# Calculated band gap, volume per atom, effective hole mass and formation energy of crystals that contain sulfur

For 6 crystals that contain sulfur we ran optB88-vdW calculations in CP2K. The table shows the resulting band gap, volume per atom, effective hole mass and formation energy. Whether all of these crystals can be made is not something these calculations answer. Some of them exist only on paper so far.

```
crystal	structure	band gap (eV)	volume per atom (Å³)	hole mass (mₑ)	formation energy (eV/atom)
Sn5Te2SeS2	I4mm	0.4	30.873	0.258	-0.403
CsLuCdS3	Cmcm	2.6	27.879	0.627	-1.632
CsYS2	R-3m	2.3	28.758	0.569	-2.152
Na2GaInS4	I-4	2.0	25.070	0.636	-1.064
Sn3Se2S4	P-3m1	0.5	24.839	0.684	-0.404
HfSn2Se3S3	Cm	0.3	25.370	0.629	-0.745
```

- The largest band gap in the table belongs to CsLuCdS3 (2.6 eV). The smallest band gap belongs to HfSn2Se3S3 (0.3 eV).
- On the whole, a higher formation energy goes with a smaller band gap in this table. Expect some exceptions.
- An example that breaks the pattern: Sn5Te2SeS2 (formation energy −0.403 eV/atom, band gap 0.4 eV) and HfSn2Se3S3 (formation energy −0.745 eV/atom, band gap 0.3 eV). Although the formation energy of Sn5Te2SeS2 is higher, its band gap is larger.
- The mean band gap is 0.4 eV for the 3 crystals that contain selenium and 2.3 eV for all others.